Crystals that contain tellurium: effective hole mass and volume per atom

This table contains 11 crystals that contain tellurium with their effective hole mass and volume per atom, calculated with SCAN+rVV10 in VASP.

| crystal | structure | hole mass (mₑ) | volume per atom (Å³) |
|---|---|---|---|
| Be2TeSe | I-42d | 0.41 | 19.567 |
| Mg4Te3S | Cm | 0.54 | 30.223 |
| SrMnTeO6 | P312 | 2.70 | 13.317 |
| GaBiTeO6 | P312 | 0.61 | 12.747 |
| CdTe | wurtzite | 0.21 | 34.411 |
| CdAg2SiTe4 | I-42m | 0.16 | 30.608 |
| LiIn3Sb2Te2 | P-4m2 | 0.12 | 33.455 |
| Sb2Te2Se3 | C2/m | 0.50 | 32.652 |
| TeO2 | P4_12_12 | 2.82 | 14.438 |
| AlGaTe5 | I-4 | 0.43 | 31.572 |
| ScSiTe3 | P-31m | 0.30 | 30.567 |

Crystals with a larger volume per atom tend to have a smaller effective hole mass. Sb2Te2Se3 departs from the tendency relative to ScSiTe3: volume per atom 32.652 Å³ against 30.567 Å³, effective hole mass 0.50 mₑ against 0.30 mₑ. Its effective hole mass is thus larger although its volume per atom is larger.

Of all entries, CdTe has the largest volume per atom, at 34.411 Å³, and GaBiTeO6 the smallest, at 12.747 Å³. The 3 crystals that contain oxygen have a mean volume per atom of 13.501 Å³. For the others, the mean is 30.382 Å³.